Below are the distance to the site's neighbours and change in volume per atom of 17 point defects in crystals that contain magnesium. All values were calculated with r2SCAN in VASP.

| crystal | crystal structure | defect | mean distance to neighbours (Å) | change in volume (%) |
|---|---|---|---|---|
| MgSnB2O6 | R-3 | 25% Si | 1.5694 | 7.570 |
| MgS | rock salt | 12.5% As | 2.6544 | 2.658 |
| MgAl2Cu | Cmcm | 25% Li | 2.6521 | 1.935 |
| MgZn7Se2S6 | P3m1 | 5.56% Sb | 2.5675 | 1.692 |
| Mg2Pb | antifluorite | In-doped, cell of 24 atoms | 3.0363 | 1.686 |
| Mg2C3 | Pnnm | 8.33% O | 1.9577 | 1.114 |
| MgCr5Se8 | F-43m | Mo-doped, cell of 28 atoms | 2.4901 | 0.924 |
| MgZn5Te3S3 | P3m1 | Se-doped, cell of 36 atoms | 2.5204 | 0.721 |
| MgCr2S4 | spinel | 12.5% Pd | 2.4610 | 0.255 |
| Mg2Sn3O8 | P6_3mc | Zn-doped, cell of 26 atoms | 2.0305 | -0.030 |
| MgCu2O3 | Pmmn | 16.7% N | 2.0558 | -0.227 |
| Mg3Sb2 | P-3m1 | Li-doped, cell of 45 atoms | 2.9981 | -0.497 |
| Mg2ZnO3 | I4/mmm | 10% Li, +1.6% biaxial strain in the (001) plane | 2.1849 | -0.706 |
| MgCu4Sn | F-43m | Al-doped, cell of 24 atoms | 2.9097 | -0.716 |
| MgCdTe2 | R3m | As-doped, +0.75% biaxial strain in the (0001) plane, cell of 28 atoms | 2.6016 | -0.845 |
| Mg4AsBr3Cl2 | P-62m | 25% Cu | 2.5603 | -1.651 |
| CaMg2 | P6_3/mmc | Zr-doped, cell of 36 atoms | 3.5614 | -2.312 |

The change in volume per atom does not follow the distance to the site's neighbours in any clear way for these crystals. The largest change in volume per atom belongs to MgSnB2O6 with 25% Si, at 7.570 %, while Zr-doped CaMg2 has the smallest, at -2.312 %.